# Minimum direct gap, elastic constant C13 and elastic constant C33 in a set of crystals of space group R-3m

This table gathers calculated minimum direct gap, elastic constant C13 and elastic constant C33 for 14 crystals of space group R-3m. The calculations were done in GPAW 26.7.0 with LDA.

```
crystal  minimum direct gap (eV)  C13 (GPa)  C33 (GPa)
AlAuO2                      1.81      116.9     548.19
ScGaN2                      2.88      124.9     456.89
InCuO2                      0.89      123.0     376.50
KScO2                       4.03       52.0     227.85
SrCaO2                      3.45       70.2     205.16
SrCdO2                      2.33       84.6     178.04
KYO2                        4.13       44.1     158.94
LiAlS2                      2.97       26.2     111.02
NaInF4                      4.53       48.0      97.03
RbScSe2                     1.88       30.1      92.64
NaTlF4                      3.25       48.8      92.44
Mg2PI                       1.35       22.7      85.62
NaYS2                       2.87       29.5      74.59
Ba2PI                       0.97       23.4      45.73
```

- The elastic constant C33 and the elastic constant C13 mostly rise together here.
- LiAlS2 and NaTlF4 go against this. Although LiAlS2 has the higher elastic constant C33 of the two, 111.02 GPa against 92.44 GPa, its elastic constant C13 is lower, 26.2 GPa against 48.8 GPa.
- Of the crystals in the table, AlAuO2 has the highest elastic constant C33, at 548.19 GPa, and Ba2PI has the lowest elastic constant C33, at 45.73 GPa.